We compute the elastic constant C13 and bulk modulus of 11 crystals that contain antimony with LDA, using GPAW 26.7.0, and collect the results in the table.

| crystal | structure | C13 (GPa) | bulk modulus (GPa) |
|---|---|---|---|
| SbAsO4 | I4_1/a | 106 | 154.87 |
| GaB2SbAs2 | I-4m2 | 66 | 105.21 |
| Ga4SbAs2P | P-42m | 54 | 73.81 |
| Al4SbAs2P | P-42m | 55 | 73.11 |
| Al3SbAs2 | I-4m2 | 52 | 68.50 |
| Al2GaSbAs2 | I-4m2 | 51 | 68.17 |
| Al2SbAs | P-4m2 | 49 | 64.97 |
| In4SbAs2P | P-42m | 47 | 58.91 |
| In3SbAs2 | I-4m2 | 45 | 56.08 |
| Ga3InSb4 | P-4m2 | 40 | 52.88 |
| AlGaIn2Sb4 | P-42m | 39 | 51.39 |

The bulk modulus reaches its maximum for SbAsO4 (154.87 GPa) and its minimum for AlGaIn2Sb4 (51.39 GPa). Where the bulk modulus is higher, the elastic constant C13 is usually higher too.

Ga4SbAs2P and Al4SbAs2P run against this tendency: Ga4SbAs2P has the higher bulk modulus of the two (73.81 GPa against 73.11 GPa), yet its elastic constant C13, 54 GPa, is lower than that of Al4SbAs2P, 55 GPa. For the 4 crystals that contain indium, the mean bulk modulus is 54.81 GPa, while the remaining crystals average 86.95 GPa.